### Crystals that contain vanadium, with calculated density of states near the Fermi level and Fermi velocity

The density of states near the Fermi level and Fermi velocity listed here for 8 crystals that contain vanadium are calculated values. We obtained them with LDA in GPAW. Before these calculations, all structures had been relaxed with r2SCAN.

| crystal | structure | DOS within 0.2 eV of the Fermi level (states/eV per atom) | mean Fermi velocity (×10⁵ m/s) |
|---|---|---|---|
| TaVRu2 | P4/mmm | 0.99 | 3.4 |
| VW3 | Cmmm | 0.49 | 6.2 |
| HfVN2 | P-6m2 | 0.64 | 3.6 |
| V2In | I4/mmm | 0.74 | 3.3 |
| V2H | C222 | 0.68 | 3.4 |
| VRh2Sn | I4/mmm | 0.96 | 2.1 |
| TiVC2 | R-3m | 0.42 | 4.1 |
| VMoC2 | R-3m | 0.57 | 5.1 |

As a rule, the density of states near the Fermi level is lower where the Fermi velocity is higher. This is a tendency, not a strict law. Compare TaVRu2 with V2In. Although TaVRu2 has the higher Fermi velocity (3.4 ×10⁵ m/s, against 3.3 ×10⁵ m/s), its density of states near the Fermi level of 0.99 states/eV per atom is higher than the 0.74 states/eV per atom of V2In. The highest density of states near the Fermi level here is that of TaVRu2, 0.99 states/eV per atom, and the lowest is that of TiVC2, 0.42 states/eV per atom.